Comparing point defects in crystals that contain tellurium by change in volume per atom, density of states near the Fermi level and distance to the site's neighbours

The table brings together 10 point defects in crystals that contain tellurium and their change in volume per atom, density of states near the Fermi level and distance to the site's neighbours, every figure the result of a calculation with PBE+D3(BJ), run in GPAW 26.7.0.

| crystal | crystal structure | defect | change in volume (%) | DOS within 0.4 eV of the Fermi level (states/eV per atom) | mean distance to neighbours (Å) |
|---|---|---|---|---|---|
| Hf2TeSe3 | P-3m1 | 16.7% N | −9.67 | 0.4 | 2.163 |
| ZrHfTeS3 | P3m1 | 16.7% As | −1.90 | 0.3 | 2.749 |
| TiWTe2S2 | P-6m2 | 12.5% Cl | −0.31 | 0.5 | 2.422 |
| ZrTe2 | CdI2 type | 11.1% Ta, +1.5% biaxial strain in the (0001) plane | −0.25 | 0.4 | 2.825 |
| Hf4Te3Se3S2 | P3m1 | Bi-doped, cell of 36 atoms | 0.20 | 0.3 | 2.930 |
| GaSbTeSe2 | R3m | Bi-doped, cell of 35 atoms | 0.54 | 0.2 | 3.001 |
| In2Sb2Te5Se | Cm | 20% Bi | 0.58 | 0.4 | 3.094 |
| IrTe2 | C2/m | 12.5% Al, +0.75% biaxial strain in the (11-20) plane | 1.18 | 0.5 | 2.777 |
| SnTeS | P3m1 | 8.33% Ga | 1.34 | 0.3 | 2.860 |
| Mo4Te5Se3 | Pm | 25% In | 4.23 | 0.5 | 2.953 |

A larger change in volume per atom tends to go with a larger distance to the site's neighbours in this table. The trend is not without exceptions. The change in volume per atom of IrTe2 with 12.5% Al is larger than that of Bi-doped Hf4Te3Se3S2, 1.18 % compared with 0.20 %, but the distance to the site's neighbours of IrTe2 with 12.5% Al is smaller: 2.777 Å against 2.930 Å. No crystal in the table has a distance to the site's neighbours above that of In2Sb2Te5Se with 20% Bi, which comes to 3.094 Å, and none falls below that of Hf2TeSe3 with 16.7% N, at 2.163 Å.